Each row of the table is one of 17 point defects in crystals that contain mercury, and the columns give its maximum shift of a host atom and defect formation energy. The numbers were calculated in MACE with MACE-MPA-0.

| crystal | crystal structure | defect | max. shift of a host atom (Å) | defect formation energy (eV) |
|---|---|---|---|---|
| Mg2ZnHgO4 | Amm2 | Zn-on-Hg antisite, cell of 32 atoms | 0.247 | -2.6 |
| Zr3Hg | Pm-3n | N interstitial, cell of 33 atoms | 0.099 | -2.1 |
| Cd5Hg2Te6Se | Imm2 | Cd-on-Hg antisite, cell of 28 atoms | 0.010 | -0.6 |
| CdHgAsI | R3m | I-on-Hg antisite, cell of 28 atoms | 0.616 | -0.4 |
| MnHg | CsCl type | Mn vacancy, cell of 31 atoms | 0.109 | -0.3 |
| K2Hg2BiSb | P-6m2 | Bi-on-Sb antisite, cell of 24 atoms | 0.050 | 0.2 |
| Tl2HgSiTe4 | I-42m | H interstitial, cell of 33 atoms | 1.020 | 0.4 |
| Ba2CuHgO4 | P4/mmm | Cu vacancy, cell of 31 atoms | 0.131 | 0.9 |
| Hg3Te2S | P3m1 | Hg-on-S antisite, cell of 24 atoms | 0.576 | 1.0 |
| Cd5HgSe4S2 | P3m1 | S vacancy (next to 1 Cd and 3 Hg), cell of 35 atoms | 1.722 | 1.2 |
| Zn3Hg2Se3S2 | R3m | Hg vacancy (next to 1 S and 3 Se), cell of 29 atoms | 0.421 | 1.2 |
| Na4HgP2 | R-3m | Na vacancy (10-fold site), cell of 27 atoms | 0.401 | 1.2 |
| HgCdTe2 | R3m | Hg-on-Te antisite (next to 3 Cd and 1 Hg), cell of 28 atoms | 1.083 | 1.8 |
| Cd3Hg2S5 | R3m | S-on-Hg antisite (site 1 of 2), cell of 30 atoms | 0.186 | 1.9 |
| CaHg | Cmmm | Ca-on-Hg antisite, +1% biaxial strain in the (110) plane, cell of 32 atoms | 0.221 | 2.5 |
| MgHgS2 | P3m1 | Hg-on-Mg antisite, cell of 36 atoms | 0.167 | 2.6 |
| CsHgF3 | P4/mmm | Cs vacancy, −1.2% biaxial strain in the (001) plane, cell of 29 atoms | 0.154 | 4.6 |

The defect formation energy and the maximum shift of a host atom do not follow each other in any clear way here. On average, the maximum shift of a host atom is 0.723 Å for the 5 crystals that contain cadmium, and 0.300 Å for the rest. The largest maximum shift of a host atom here is that of the S vacancy in Cd5HgSe4S2, 1.722 Å, and the smallest is that of the Cd-on-Hg antisite in Cd5Hg2Te6Se, 0.010 Å.

The defects are neutral. Their energies are given for atoms exchanged with the pure elements.